For 8 crystals that contain tin, the following table gives the static permittivity and minimum direct gap as calculated with LDA in Quantum ESPRESSO.

```
crystal    structure  static relative permittivity  minimum direct gap (eV)
SnO2        I4_1/amd                           9.5                      2.1
ZrSnO4          Cmmm                          18.4                      2.2
SiSn3C4        P-43m                          12.7                      1.8
MgSnO3           R-3                          10.1                      3.1
SnO2          P3_221                          10.0                      1.5
HfSnO4          Cmmm                          16.1                      2.4
Ba2TiSnO6      Fm-3m                          28.3                      3.2
SnO2           Fd-3m                           7.2                      1.7
```

On the whole, crystals with a larger minimum direct gap also have a higher static permittivity, though not every pair follows this. Not all crystals follow this pattern. The minimum direct gap is larger for MgSnO3 (3.1 eV) than for ZrSnO4 (2.2 eV), whereas the static permittivity of MgSnO3 (10.1) is lower than that of ZrSnO4 (18.4). Looking down the static permittivity column, the largest value belongs to Ba2TiSnO6 (28.3) and the smallest to SnO2 (Fd-3m) (7.2).